## Point defects in crystals that contain oxygen compared by gap between filled and empty levels and maximum atomic spin moment

Here we collect 12 point defects in crystals that contain oxygen and list their gap between filled and empty levels and maximum atomic spin moment. All values were calculated with PBEsol, using Quantum ESPRESSO. Before these calculations, the structures had been relaxed with PBE, which is not the method used for the values here.

| crystal | crystal structure | defect | gap between filled and empty levels (eV) | max. spin moment of an atom (μB) |
|---|---|---|---|---|
| SiO2 | P4_12_12 | Si vacancy, cell of 23 atoms | 0.7 | 0.727 |
| AlBO3 | R-3c | Ge-doped, cell of 40 atoms | 0.5 | 0.140 |
| ZrO2 | P4_2/nmc | Bi-doped, cell of 24 atoms | 0.2 | 0.128 |
| LaYAl2O6 | R32 | Al vacancy, cell of 39 atoms | 0.1 | 0.363 |
| CaV2O6 | C2/m | 25% Mo | 0.0 | 0.182 |
| NaNbO3 | R3c | 16.7% N | 0.0 | 0.566 |
| YNbO4 | P2_1 | Cu interstitial, cell of 25 atoms | 0.0 | 0.158 |
| Na2TaNbO6 | R-3 | Na-on-Nb antisite, cell of 40 atoms | 0.0 | 0.378 |
| GaCuO2 | P6_3/mmc | 25% Zn | 0.0 | 0.236 |
| Sr3Ti2O7 | I4/mmm | Ti vacancy, cell of 23 atoms | 0.0 | 0.634 |
| Y2Si2O7 | C2/m | 25% Ga | 0.0 | 0.203 |
| LaScNb2O8 | I-4 | Cu interstitial, cell of 25 atoms | 0.0 | 0.193 |

The largest maximum atomic spin moment in the table belongs to the Si vacancy in SiO2, at 0.727 μB, and the smallest to Bi-doped ZrO2, at 0.128 μB. Knowing the maximum atomic spin moment of a crystal here tells you little about its gap between filled and empty levels.